## Ionisation energy, electron affinity and band gap of films with (110) faces

Below are the ionisation energy, electron affinity and band gap of 11 films with (110) faces. All values were calculated with HSE06, using VASP 6.6.1. The structures used here are those relaxed with PBE.

```
crystal	crystal structure	film	ionisation energy (eV)	electron affinity (eV)	band gap (eV)
CsH(110)	CsCl type	16.3 Å	3.472	0.787	2.685
C(110)	diamond	8.8 Å, H-capped	3.760	0.934	2.826
NaBr(110)	rock salt	4.3 Å	7.121	2.072	5.049
PbS(110)	rock salt	4.3 Å	5.294	2.820	2.474
Si(110)	diamond	5.8 Å, H-capped	5.323	3.105	2.218
Sn4PbTe5(110)	I4/mmm	6.4 Å	4.293	3.192	1.101
BeS(110)	zinc blende	8.6 Å	7.203	3.508	3.695
GaN(110)	zinc blende	9.7 Å	6.551	3.903	2.648
ZnSe2(110)	Pa-3	9.0 Å	5.808	3.993	1.815
CuInS2(110)	I-42d	9.9 Å	5.831	4.223	1.608
HgTe(110)	zinc blende	11.7 Å	5.348	4.445	0.903
```

- The band gap ranges from 0.903 eV for HgTe(110) to 5.049 eV for NaBr(110).
- A larger band gap generally goes with a smaller electron affinity.
- Compare BeS(110) with PbS(110): the band gap is 3.695 eV and 2.474 eV, so BeS(110) has the larger band gap. The electron affinity of BeS(110) (3.508 eV) is nevertheless larger than that of PbS(110) (2.820 eV).
- With band gap values of 2.685 eV and 2.648 eV, CsH(110) and GaN(110) are nearly alike in this respect, yet their electron affinity is 0.787 eV and 3.903 eV, respectively.